**Calculated minimum optical phonon frequency, elastic constant C44, Debye temperature and maximum zone-centre phonon frequency without LO shift of crystals of four elements**

The table below lists the minimum optical phonon frequency, elastic constant C44, Debye temperature and maximum zone-centre phonon frequency without LO shift of 9 crystals of four elements, calculated with CHGNet 0.3.0 in the chgnet package.

\begin{tabular}{lrrrr}
\hline
crystal & min. optical phonon at Γ (cm⁻¹) & C44 (GPa) & elastic Debye temperature (K) & max. phonon at Γ, no LO shift (cm⁻¹) \\
\hline
InNi2PO6 (R3) & 117 & 43 & 458 & 736.59 \\
ScMn2BiO6 (R3) & 103 & 36 & 352 & 492.06 \\
La2CdNiO6 (R-3) & 84 & 22 & 307 & 652.86 \\
LuCrFeO4 (R3m) & 63 & 35 & 310 & 576.37 \\
WSn3Pb3O12 (R3) & 39 & 41 & 300 & 714.21 \\
KLaSn2O6 (P4/mmm) & -109 & 58 & 447 & 653.73 \\
LaPrV2O6 (P4/mmm) & -127 & 40 & 350 & 532.62 \\
Ba2BiSbO6 (P4/mmm) & -194 & 18 & 295 & 543.91 \\
CuSnPF (P4/mmm) & -267 & 1 & 212 & 288.59 \\
\hline
\end{tabular}

In most cases, the crystal with the higher Debye temperature also has the higher elastic constant C44. Compare ScMn2BiO6 and WSn3Pb3O12: ScMn2BiO6 has a higher Debye temperature, 352 K against 300 K, and still its elastic constant C44 of 36 GPa is lower than the 41 GPa of WSn3Pb3O12. In the phonon table, negative frequencies are how the code reports imaginary frequencies. An imaginary frequency means the structure is not stable in this form.